### Sheets that contain sulfur: minimum direct gap and mean nearest-neighbour distance

We calculated the minimum direct gap and mean nearest-neighbour distance of 11 sheets that contain sulfur. The method was rVV10, and the program was the unnamed code.

| crystal | form | minimum direct gap (eV) | mean nearest-neighbour distance (Å) |
|---|---|---|---|
| As2Te2S | single layer | 1.081 | 2.82 |
| WMoTe2S2 | 2 layers | 0.992 | 2.54 |
| SnS | 3 layers | 1.398 | 2.66 |
| AgBP2S6 | single layer | 1.242 | 2.06 |
| Ga4Se3S | 4 layers | 0.797 | 2.46 |
| Nb2S5 | single layer | 0.863 | 2.28 |
| In2SiS3 | 3 layers | 1.843 | 2.40 |
| GeS | 5 layers | 1.449 | 2.48 |
| InS | 4 layers | 0.685 | 2.57 |
| PtGeSe2S2 | single layer | 1.276 | 2.47 |
| ScNb2InSe4S4 | single layer | 0.235 | 2.51 |

Of all crystals listed, As2Te2S has the largest mean nearest-neighbour distance (2.82 Å). AgBP2S6 has the smallest mean nearest-neighbour distance (2.06 Å). No clear trend links the minimum direct gap to the mean nearest-neighbour distance here.